### Crystals that contain aluminium: density and volume per atom

Calculated density and volume per atom are tabulated for 16 crystals that contain aluminium. Calculations were done with PBEsol in VASP 6.6.1. The mean atomic mass column is fixed by composition and is not a result of the calculations.

| crystal | density (g/cm³) | mean atomic mass (u) | volume per atom (Å³) |
|---|---|---|---|
| AlGa2InP2N2 (Pm) | 4.732 | 46 | 16.28 |
| AlSb (P6_3/mmc) | 4.403 | 74 | 28.05 |
| AlGa2In3N6 (Cm) | 6.255 | 50 | 13.16 |
| YAl4N5 (R-3m) | 4.686 | 27 | 9.46 |
| Al2AsP (P3m1) | 3.065 | 40 | 21.65 |
| Al4NiMo (I4/mmm) | 4.284 | 44 | 16.96 |
| ZnAlPd (half-Heusler) | 6.546 | 66 | 16.81 |
| AlGa3AsN3 (Pm) | 5.410 | 44 | 13.55 |
| AlCu (P3m1) | 5.563 | 45 | 13.51 |
| Al7GaAs6P2 (Imm2) | 3.592 | 48 | 22.25 |
| Al5Ni4Cu (P4/m) | 6.024 | 43 | 11.94 |
| Hf3Ti3Al2Au (Amm2) | 9.339 | 103 | 18.37 |
| Al3Ga2SbAs4 (R3m) | 4.430 | 64 | 24.06 |
| TiAlTlAs2 (P-4m2) | 5.779 | 86 | 24.66 |
| Al7InP8 (P-3m1) | 3.462 | 34 | 16.53 |
| MgTiAl2O6 (R-3) | 3.717 | 22 | 9.92 |

- A tendency is seen: as the mean atomic mass rises, the volume per atom mostly rises with it.
- The trend is not followed by AlGa2In3N6 and Al2AsP. The mean atomic mass of AlGa2In3N6 is higher (50 u, against 40 u for Al2AsP), while the volume per atom of AlGa2In3N6, at 13.16 Å³, is smaller than the 21.65 Å³ of Al2AsP.
- The 5 crystals that contain arsenic have a mean volume per atom of 21.23 Å³, the others a mean of 15.54 Å³.